Listed here are 7 lithium-doped crystals, each with its maximum gap near the Fermi level, change in volume per atom and distance to the site's neighbours as calculated in VASP at the r2SCAN level.

```
crystal    crystal structure                      defect  max. gap near the Fermi level (eV)  change in volume (%)  mean distance to neighbours (Å)
MgCdHgTe3               P3m1  Li-doped, cell of 24 atoms                               0.811                  −1.2                           2.7374
K2NaAlF6               Fm-3m  Li-doped, cell of 40 atoms                               8.380                  −2.1                           2.1568
NaNbS2              P6_3/mmc  Li-doped, cell of 32 atoms                               0.815                  −1.1                           2.7227
ZnGeN2                  R-3m  Li-doped, cell of 28 atoms                               1.698                  −0.7                           2.2428
MgZnO2                  R-3m  Li-doped, cell of 32 atoms                               3.236                  −1.2                           2.1441
Na2MgC2O6                R-3  Li-doped, cell of 44 atoms                               5.218                  −0.4                           2.3811
Mg2Sn3O8              P6_3mc  Li-doped, cell of 26 atoms                               2.711                   0.4                           2.1892
```

Li-doped K2NaAlF6 shows the largest maximum gap near the Fermi level in this set, 8.380 eV, and Li-doped MgCdHgTe3 the smallest, 0.811 eV. As a rule of thumb for this table, a larger distance to the site's neighbours goes along with a smaller maximum gap near the Fermi level, though not in every case. The tendency does not hold for Li-doped Na2MgC2O6 and Li-doped Mg2Sn3O8. Although the distance to the site's neighbours of Li-doped Na2MgC2O6 is larger (2.3811 Å against 2.1892 Å), its maximum gap near the Fermi level is larger than that of Li-doped Mg2Sn3O8 (5.218 eV against 2.711 eV).